## Calculated mean nearest-neighbour distance, Young's modulus, maximum zone-centre phonon frequency without LO shift and bulk modulus for crystals of space group C2/m

We calculated the mean nearest-neighbour distance, Young's modulus, maximum zone-centre phonon frequency without LO shift and bulk modulus of 8 crystals of space group C2/m. The method was MACE-MPA-0. The program was MACE. The results are collected in the table below.

```
crystal    mean nearest-neighbour distance (Å)  Young's modulus (GPa)  max. phonon at Γ, no LO shift (cm⁻¹)  bulk modulus (GPa)
TaMo5N6                                 2.1744                  496.5                                 614.3              402.44
Sc3Ga2N5                                2.1779                  268.1                                 590.7              196.83
MnCoNi6                                 2.4882                  242.9                                 247.2              188.69
Ca2HfRuO6                               2.0877                  169.8                                 745.0              165.59
ThHf2O6                                 2.0690                  157.6                                 668.8              133.81
CoCu4                                   2.5145                  146.9                                 223.1              140.19
Cu5PtSn6                                2.6271                   66.9                                 202.7               75.93
Ni3Ag2Sn2                               2.5930                   59.3                                 198.5               73.42
```

There is a tendency in the table. Crystals with a higher maximum zone-centre phonon frequency without LO shift generally show a smaller mean nearest-neighbour distance. It holds for most crystals, but not necessarily for all. Take Ca2HfRuO6 and ThHf2O6 as a counterexample. Their maximum zone-centre phonon frequency without LO shift values are 745.0 cm⁻¹ and 668.8 cm⁻¹. Their mean nearest-neighbour distance values are 2.0877 Å and 2.0690 Å. So Ca2HfRuO6 has the higher maximum zone-centre phonon frequency without LO shift, but its mean nearest-neighbour distance is larger.